Below are 13 films with (100) faces. For each, the mean nearest-neighbour distance and density of states near the Fermi level were calculated with PBEsol, using GPAW.

```
crystal         crystal structure                    film  mean nearest-neighbour distance (Å)  DOS within 0.2 eV of the Fermi level (states/eV per atom)
ScSi(100)                    Cmcm                   7.9 Å                                2.557                                                        1.0
CoAuSiGe(100)              Pmn2_1                   7.1 Å                                2.297                                                        0.5
In2BAsP2(100)               I-4m2                   7.6 Å                                2.276                                                        0.2
NiGe(100)                    Pnma                  10.7 Å                                2.343                                                        0.4
InSb(100)                       –  8 Å, Sb at the surface                                2.999                                                        0.5
PdPtSi2(100)               Pmn2_1                  10.6 Å                                2.393                                                        0.3
CaPd2As2(100)              I4/mmm                   8.6 Å                                2.572                                                        0.4
AlCuAg(100)                  I4mm                   4.7 Å                                2.561                                                        0.3
NaAlSi(100)                P4/nmm                  16.4 Å                                2.711                                                        0.1
Al4CuRu(100)               P2_1/m                  12.4 Å                                2.480                                                        0.5
Al2Cu(100)                   C2/m                  15.9 Å                                2.566                                                        0.4
CaZn2Ge2(100)              P4/nmm                   6.3 Å                                2.629                                                        0.4
Zr5Ti3Nb2(100)                  –  8 Å, Nb at the surface                                2.811                                                        1.4
```

Among these crystals, the mean nearest-neighbour distance of InSb(100) is largest, namely 2.999 Å. That of In2BAsP2(100) is smallest, namely 2.276 Å. The table gives no sign of a clear link between the mean nearest-neighbour distance and the density of states near the Fermi level. In mean nearest-neighbour distance, ScSi(100) and AlCuAg(100) are nearly alike, at 2.557 Å and 2.561 Å. In density of states near the Fermi level they differ clearly, at 1.0 states/eV per atom and 0.3 states/eV per atom.